Calculated volumes per atom of crystals that contain antimony

For 6 crystals that contain antimony, the table reports volumes per atom as obtained from calculations with BLYP+D3(BJ). These calculations were carried out in VASP 6.6.1. The mean atomic mass is not a calculated result. It follows directly from the chemical formula.

| crystal | volume per atom (Å³) | mean atomic mass (u) |
|---|---|---|
| YSb (rock salt) | 28.70 | 105 |
| LaSb (rock salt) | 33.86 | 130 |
| GaSb (zinc blende) | 28.93 | 96 |
| SbAs (R3m) | 25.77 | 98 |
| GaSb (I-4m2) | 23.76 | 96 |
| Mg3Sb2 (P-3m1) | 24.67 | 63 |

Where the mean atomic mass is higher, the volume per atom is usually larger as well. SbAs runs against this tendency when compared with GaSb (zinc blende). Its mean atomic mass is higher, with 98 u as opposed to 96 u. Its volume per atom, however, is smaller, with 25.77 Å³ as opposed to 28.93 Å³. Across the table, the volume per atom is largest for LaSb and smallest for GaSb (I-4m2). The two values are 33.86 Å³ and 23.76 Å³.